**Computed ionisation energy, minimum direct gap and electron affinity of selected films that contain silicon**

For 15 films that contain silicon, the table reports the ionisation energy, minimum direct gap and electron affinity, computed at the PBE level in VASP.

| crystal | crystal structure | film | ionisation energy (eV) | minimum direct gap (eV) | electron affinity (eV) |
|---|---|---|---|---|---|
| Mg2Si(110) | antifluorite | 11.2 Å | 3.96 | 0.43 | 3.7 |
| Al8SiGeC4(11-20) | – | 7 Å, Ge at the surface | 4.17 | 0.53 | 3.9 |
| Si3Pb2C5(100) | C2 | 11.2 Å | 3.99 | 1.00 | 3.1 |
| HfTiSi2C4(11-20) | P3m1 | 8.1 Å | 4.02 | 1.01 | 3.1 |
| SiSn(10-10) | wurtzite | 7.4 Å, H-capped | 4.64 | 1.04 | 3.6 |
| SiC(110) | zinc blende | 18.6 Å, H-capped | 5.06 | 1.62 | 3.5 |
| SiSe2(110) | I-42d | 10.0 Å | 6.17 | 1.95 | 4.2 |
| Si5Ge(100) | I-4m2 | 3.9 Å, H-capped | 5.09 | 2.10 | 3.0 |
| HfSiO4(010) | Cmmm | 6.6 Å | 7.28 | 2.13 | 5.1 |
| Si3GeO8(010) | Cmmm | 9.1 Å | 7.55 | 2.18 | 5.4 |
| ZnSiN2(100) | Pna2_1 | 5.3 Å | 5.46 | 2.37 | 3.3 |
| LaNbSi2O8(100) | I-4m2 | 10.4 Å | 6.90 | 2.44 | 4.5 |
| Sc2TiSiO7(010) | Cm | 4.4 Å | 5.29 | 3.16 | 2.2 |
| NaLiSi4N6(110) | – | 9 Å, Na at the surface | 4.25 | 3.39 | 1.2 |
| Si2CN4(100) | Aea2 | 11.1 Å | 6.57 | 3.77 | 2.8 |

The ionisation energy and the minimum direct gap broadly increase together: where the ionisation energy is higher, the minimum direct gap is usually larger. The tendency does not hold for SiSe2(110) and NaLiSi4N6(110). Although the ionisation energy of SiSe2(110) is higher (6.17 eV compared with 4.25 eV), its minimum direct gap, 1.95 eV, is smaller than that of NaLiSi4N6(110), 3.39 eV. A further exception concerns HfSiO4(010) and Sc2TiSiO7(010). HfSiO4(010) has the higher ionisation energy (7.28 eV against 5.29 eV), yet its minimum direct gap is smaller (2.13 eV against 3.16 eV). Of the crystals listed, Si2CN4(100) has the largest minimum direct gap (3.77 eV) and Mg2Si(110) the smallest (0.43 eV).